# Elastic constant C11, bulk modulus, mean nearest-neighbour distance and elastic constant C13 of crystals that contain cobalt

Here we have 9 crystals that contain cobalt, and the table gives their elastic constant C11, bulk modulus, mean nearest-neighbour distance and elastic constant C13 as we calculate them with MACE-MPA-0 in MACE.

```
crystal            C11 (GPa)  bulk modulus (GPa)  mean nearest-neighbour distance (Å)  C13 (GPa)
Co2RhRu (P4/mmm)      416.15              231.85                                 2.59     178.85
NbCo6Mo (P-6m2)       392.98              233.20                                 2.50     143.48
Co2Ni3O5 (R-3m)       332.14              189.91                                 2.13     119.38
Fe3CoNiPt (P4mm)      295.03              183.29                                 2.53     170.50
NbCo6Ge6 (P6/mmm)     281.83              176.48                                 2.44     100.26
VCoP2 (P6_3/mmc)      271.45              197.46                                 2.28     146.90
Co4Ag3Pd (R-3m)       264.07              144.92                                 2.71      76.76
MnFe5Co4 (P4/mmm)     256.32              179.29                                 2.47     142.01
CoNiSi2Sb2 (R3m)      150.96              118.17                                 2.52     107.50
```

Co2RhRu has the highest elastic constant C11 in the table, 416.15 GPa, and CoNiSi2Sb2 has the lowest, 150.96 GPa. If we compare any two crystals, the one with the higher elastic constant C11 most often has the higher bulk modulus as well. Not every pair follows it. Fe3CoNiPt has an elastic constant C11 of 295.03 GPa and VCoP2 one of 271.45 GPa, but the bulk modulus of Fe3CoNiPt is 183.29 GPa, which is lower than the 197.46 GPa of VCoP2.